# The change in volume per atom, distance to the site's neighbours and density of states near the Fermi level of point defects in crystals that contain tin

The table lists the change in volume per atom, distance to the site's neighbours and density of states near the Fermi level of 10 point defects in crystals that contain tin, calculated with PBEsol in the unnamed code.

<table>
<tr><th>crystal</th><th>crystal structure</th><th>defect</th><th>change in volume (%)</th><th>mean distance to neighbours (Å)</th><th>DOS within 0.4 eV of the Fermi level (states/eV per atom)</th></tr>
<tr><td>Si2Ge7Sn</td><td>R3m</td><td>25% Ga</td><td>0.55</td><td>2.4589</td><td>0.12</td></tr>
<tr><td>Si2Sn</td><td>C2/m</td><td>12.5% As</td><td>-1.40</td><td>2.6120</td><td>0.21</td></tr>
<tr><td>Ge2Sn3</td><td>R-3m</td><td>Bi-doped, cell of 30 atoms</td><td>2.30</td><td>2.8901</td><td>0.22</td></tr>
<tr><td>Mn3SnC</td><td>Pm-3m</td><td>Cl-doped, cell of 35 atoms</td><td>2.57</td><td>2.0577</td><td>0.83</td></tr>
<tr><td>Sn</td><td>I4/mmm</td><td>3.12% Pb</td><td>0.95</td><td>3.3420</td><td>0.56</td></tr>
<tr><td>AuSn</td><td>NiAs type</td><td>6.25% Ga</td><td>0.49</td><td>2.8418</td><td>0.37</td></tr>
<tr><td>CuSn</td><td>NiAs type</td><td>12.5% In</td><td>-0.55</td><td>2.6978</td><td>0.34</td></tr>
<tr><td>Ge5Sn3</td><td>Pm</td><td>8.33% Ga</td><td>-1.58</td><td>2.4764</td><td>0.12</td></tr>
<tr><td>GeSn6C5</td><td>P3m1</td><td>Al-doped, cell of 36 atoms</td><td>-1.54</td><td>1.9278</td><td>0.11</td></tr>
<tr><td>Cu3Ag3Sn2</td><td>Pm</td><td>12.5% In</td><td>-0.36</td><td>2.8704</td><td>0.25</td></tr>
</table>

The change in volume per atom mostly follows the density of states near the Fermi level: crystals with a higher density of states near the Fermi level generally show a larger change in volume per atom. An exception can be seen in AuSn with 6.25% Ga and Bi-doped Ge2Sn3. With a density of states near the Fermi level of 0.37 states/eV per atom against 0.22 states/eV per atom, AuSn with 6.25% Ga has the higher density of states near the Fermi level, and still its change in volume per atom is smaller: 0.49 % against 2.30 % for Bi-doped Ge2Sn3.